**Transverse speed of sound and longitudinal speed of sound for crystals of space group R-3m: calculated values**

Here we have 18 crystals of space group R-3m. Their transverse speed of sound and longitudinal speed of sound were computed with PBEsol, using VASP 6.6.1.

```
crystal	transverse speed of sound (km/s)	longitudinal speed of sound (km/s)
ZrNiSi4	4.0	7.2
NaCu3O2	1.2	4.2
CaMgS2	4.0	6.9
RbScSe2	2.4	4.2
CaPbF4	2.2	4.5
Cd2TeS	2.0	3.9
Mg3ZnGe2O8	4.4	7.9
CsBiS2	2.0	3.5
AuIrSe2	1.7	3.8
Ta2Al3Cu	3.7	6.0
Sc2GeS	3.1	5.8
Hf3Ge3N8	3.6	6.5
TiTa2B6	5.0	8.0
HfGe5N8	4.3	7.4
HfSi5N8	5.9	9.7
LiScS2	3.8	6.4
LiYS2	3.1	5.3
SrZrN2	4.4	7.3
```

Looking at the longitudinal speed of sound, HfSi5N8 sits at the top with 9.7 km/s, while CsBiS2 is at the bottom with 3.5 km/s. The longitudinal speed of sound and the transverse speed of sound move in the same direction for most of these crystals, with a higher longitudinal speed of sound generally meaning a higher transverse speed of sound. The tendency does not hold for NaCu3O2 compared with CsBiS2. Although the longitudinal speed of sound of NaCu3O2 is higher, at 4.2 km/s against 3.5 km/s, its transverse speed of sound of 1.2 km/s is lower than the 2.0 km/s of CsBiS2. If we split the table, the 3 crystals that contain hafnium average 7.9 km/s in longitudinal speed of sound, the remaining ones 5.7 km/s.